We calculated the density and volume per atom of 8 crystals of space group P-3m1 with PBE+D3(BJ) in VASP 6.6.1 and list the results below. Unlike the other columns, the mean atomic mass comes from the formula, not from the calculations.

```
crystal,density (g/cm³),volume per atom (Å³),mean atomic mass (u)
Bi2Br3,6.9,31.7,131.53
Te,5.3,40.3,127.60
Ge2Sb2Te5,6.5,29.1,114.09
WS2,6.8,20.3,82.65
La2O3,6.7,16.2,65.16
SnO2,6.1,13.7,50.24
LiP2,2.3,16.4,22.96
BN,2.2,9.3,12.41
```

The density ranges from 2.2 g/cm³ for BN to 6.9 g/cm³ for Bi2Br3. Ordered by mean atomic mass, the crystals fall roughly into the same order of density.

One departure from this trend concerns Te and La2O3. Although the mean atomic mass of Te is higher (127.60 u versus 65.16 u), its density is lower (5.3 g/cm³ versus 6.7 g/cm³). Although the atoms of Te are heavier than those of La2O3, Te is the less dense crystal. Density is mean atomic mass over volume per atom, and the volume per atom of Te, 40.3 Å³, exceeds that of La2O3, 16.2 Å³, enough to outweigh the greater mass.